### Table of maximum shift of a host atom and maximum atomic spin moment for fluorine interstitials in crystals that contain oxygen

Below are the maximum shift of a host atom and maximum atomic spin moment of 11 fluorine interstitials in crystals that contain oxygen. Each value was computed with r2SCAN in the unnamed code.

```json
[
  {"crystal": "ZrGeO4", "crystal structure": "P4/nbm", "defect": "F interstitial, cell of 25 atoms", "max. shift of a host atom (Å)": 0.2, "max. spin moment of an atom (μB)": 0.07},
  {"crystal": "SnO2", "crystal structure": "P4_2/nmc", "defect": "F interstitial, cell of 25 atoms", "max. shift of a host atom (Å)": 0.3, "max. spin moment of an atom (μB)": 0.15},
  {"crystal": "InGaZnO4", "crystal structure": "R3m", "defect": "F interstitial, cell of 29 atoms", "max. shift of a host atom (Å)": 0.2, "max. spin moment of an atom (μB)": 0.15},
  {"crystal": "GeBi2O5", "crystal structure": "Cmc2_1", "defect": "F interstitial, cell of 33 atoms", "max. shift of a host atom (Å)": 0.9, "max. spin moment of an atom (μB)": 0.26},
  {"crystal": "InHO2", "crystal structure": "Pmn2_1", "defect": "F interstitial, cell of 33 atoms", "max. shift of a host atom (Å)": 0.5, "max. spin moment of an atom (μB)": 0.31},
  {"crystal": "CdSnO3", "crystal structure": "R3c", "defect": "F interstitial, cell of 41 atoms", "max. shift of a host atom (Å)": 0.8, "max. spin moment of an atom (μB)": 0.32},
  {"crystal": "K3Ta2NbO9", "crystal structure": "P4/mmm", "defect": "F interstitial, cell of 31 atoms", "max. shift of a host atom (Å)": 1.2, "max. spin moment of an atom (μB)": 0.53},
  {"crystal": "HfO2", "crystal structure": "P2_1/c", "defect": "F interstitial, cell of 25 atoms", "max. shift of a host atom (Å)": 0.8, "max. spin moment of an atom (μB)": 0.63},
  {"crystal": "MgO", "crystal structure": "rock salt", "defect": "F interstitial, cell of 55 atoms", "max. shift of a host atom (Å)": 0.8, "max. spin moment of an atom (μB)": 0.64},
  {"crystal": "Nb2O5", "crystal structure": "Pbam", "defect": "F interstitial, cell of 29 atoms", "max. shift of a host atom (Å)": 0.5, "max. spin moment of an atom (μB)": 0.81},
  {"crystal": "MnCO3", "crystal structure": "R-3c", "defect": "F interstitial, cell of 41 atoms", "max. shift of a host atom (Å)": 1.4, "max. spin moment of an atom (μB)": 4.26}
]
```

Of the crystals listed, the F interstitial in MnCO3 has the largest maximum atomic spin moment, 4.26 μB, and the F interstitial in ZrGeO4 has the smallest, 0.07 μB. As a rule, a larger maximum atomic spin moment goes with a larger maximum shift of a host atom, though not in every case. The tendency does not hold for the F interstitial in Nb2O5 and the F interstitial in GeBi2O5. The maximum atomic spin moment of the F interstitial in Nb2O5, 0.81 μB, is larger than that of the F interstitial in GeBi2O5, 0.26 μB, but its maximum shift of a host atom, 0.5 Å, is smaller than the 0.9 Å of the F interstitial in GeBi2O5.